**Table of surface energy and mean nearest-neighbour distance for films with (100) faces that contain nitrogen**

The table below gives the surface energy and mean nearest-neighbour distance of 11 films with (100) faces that contain nitrogen, as calculated with PET-MAD-S 1.6 in UPET 0.3.1.

| crystal | crystal structure | film | surface energy (J/m²) | mean nearest-neighbour distance (Å) |
|---|---|---|---|---|
| Zr5C2N3(100) | C2/m | 10.9 Å | 2.0 | 2.2066 |
| WMo3N2(100) | Imm2 | 4.2 Å | 2.2 | 2.0939 |
| TiNb3N4(100) | Imm2 | 4.4 Å | 3.3 | 2.0743 |
| Y2Sc3N5(100) | C2/m | 4.8 Å | 3.2 | 2.0653 |
| Ti5NbN6(100) | C2/m | 9.0 Å | 2.9 | 2.0575 |
| Ti5C2N3(100) | C2/m | 6.7 Å | 2.2 | 2.0127 |
| Ti4NbN5(100) | I4/m | 6.8 Å | 1.8 | 2.0017 |
| AlIn2N3(100) | Cmc2_1 | 15.4 Å | 1.6 | 1.9686 |
| GaInN2(100) | Pmn2_1 | 8.4 Å | 1.5 | 1.9537 |
| Ga2InN3(100) | Cmc2_1 | 9.9 Å | 1.8 | 1.9323 |
| ZrBN2Cl(100) | I-4m2 | 7.8 Å | 0.6 | 1.7317 |

Taken as a whole, the table shows a higher surface energy for crystals whose mean nearest-neighbour distance is larger. An exception is found in Zr5C2N3(100) and Y2Sc3N5(100). The mean nearest-neighbour distance of Zr5C2N3(100) is larger (2.2066 Å against 2.0653 Å), but its surface energy, at 2.0 J/m², is lower than that of Y2Sc3N5(100), at 3.2 J/m².